**Calculated volume per atom and minimum direct gap of crystals of three elements**

The table below lists the volume per atom and minimum direct gap of 12 crystals of three elements, calculated with PBEsol in VASP 6.6.1.

```
crystal  structure  volume per atom (Å³)  minimum direct gap (eV)
GeTe2O6     P2_1/c                 14.69                     3.77
KNbO3         P4mm                 12.80                     2.41
BaZr2O5       C2/m                 15.08                     3.34
ScPO4         Cmmm                  9.55                     1.17
BeGeAs2      I-42d                 19.64                     0.96
MgBe2N2      P-3m1                  7.58                     5.04
HfSiO4       P-3m1                 22.29                     4.02
LiMnO2        Fddd                  9.00                     0.85
CoHO2         Pnnm                  6.71                     0.82
Cs2PdI6     I4/mmm                 39.17                     0.56
AgNbO3        P4mm                 12.38                     1.63
TaAlC2      P6_3mc                 12.90                     1.07
```

At the top of the volume per atom range sits Cs2PdI6 with 39.17 Å³. At the bottom is CoHO2 with 6.71 Å³. There is no evident trend linking minimum direct gap to volume per atom in the data below.